Sheets that contain gallium: computed interlayer binding energy and minimum direct gap

The table below lists the interlayer binding energy and minimum direct gap of 7 sheets that contain gallium, calculated with r2SCAN+D3(BJ) in VASP.

<table>
<tr><th>crystal</th><th>form</th><th>binding energy of the two layers (J/m²)</th><th>minimum direct gap (eV)</th></tr>
<tr><td>GaS</td><td>turned 180°, S over a hollow</td><td>0.2568</td><td>2.8</td></tr>
<tr><td>GaInSeS</td><td>parallel, Se over In</td><td>0.2535</td><td>1.7</td></tr>
<tr><td>GaInS2</td><td>turned 180°, S over a hollow</td><td>0.2512</td><td>1.9</td></tr>
<tr><td>GaSe</td><td>turned 180°, Se over a hollow</td><td>0.2511</td><td>2.1</td></tr>
<tr><td>GaInTe2</td><td>turned 180°, Te over In</td><td>0.2370</td><td>1.3</td></tr>
<tr><td>Ga2TeSe</td><td>parallel, Te over Se</td><td>0.1608</td><td>1.3</td></tr>
<tr><td>GaInSe2</td><td>turned 180°, Se over Se</td><td>0.1605</td><td>1.7</td></tr>
</table>

Although the interlayer binding energy is nearly equal for GaS (0.2568 J/m²) and GaInSeS (0.2535 J/m²), their minimum direct gap differs clearly: 2.8 eV against 1.7 eV. A higher interlayer binding energy mostly goes together with a larger minimum direct gap in this table.

Exceptions exist, such as GaInSeS compared with GaSe. The interlayer binding energy of GaInSeS (0.2535 J/m²) is higher than that of GaSe (0.2511 J/m²), but its minimum direct gap (1.7 eV) is smaller than 2.1 eV. The 3 crystals that contain sulfur have a mean minimum direct gap of 2.1 eV. For the remaining crystals it is 1.6 eV.